**Overview of the minimum direct gaps of crystals of space group P2_1**

I computed the minimum direct gaps of 14 crystals of space group P2_1 at the r2SCAN level with VASP, and the table below summarizes the values. The structures used here are those obtained from an earlier relaxation with PBE. Note on the mean atomic mass: it follows from the formula and does not depend on the calculations. Some of the crystals considered here exist only on paper, and these calculations do not establish whether they can be made.

| crystal | minimum direct gap (eV) | mean atomic mass (u) |
|---|---|---|
| SiCO4 | 7.1 | 17 |
| CsPH2O4 | 5.8 | 29 |
| ZrSiO4 | 5.3 | 31 |
| TiSiO4 | 4.0 | 23 |
| YTaO4 | 3.8 | 56 |
| LuNbO4 | 3.3 | 55 |
| CsBiP2Se6 | 2.2 | 88 |
| RbBiP2Se6 | 2.2 | 83 |
| KBiP2Se6 | 2.2 | 78 |
| NaBiP2Se6 | 2.1 | 77 |
| SiPbO4 | 1.4 | 50 |
| Pd2TeSe3 | 1.0 | 96 |
| GaOs2P | 0.4 | 120 |
| Ru2SiGe | 0.4 | 76 |

Separating the 7 crystals that contain oxygen from the rest gives mean minimum direct gaps of 4.4 eV and 1.5 eV, respectively. Crystals with a higher mean atomic mass tend to have a smaller minimum direct gap, although the trend is not without exceptions. This does not hold for CsBiP2Se6 and Ru2SiGe. Although the mean atomic mass of CsBiP2Se6 is higher (88 u compared with 76 u), its minimum direct gap of 2.2 eV is larger than the 0.4 eV of Ru2SiGe. Likewise, RbBiP2Se6 does not follow the trend when compared with SiPbO4. With a mean atomic mass of 83 u, RbBiP2Se6 exceeds the 50 u of SiPbO4, while its minimum direct gap (2.2 eV) is larger than the 1.4 eV found for SiPbO4.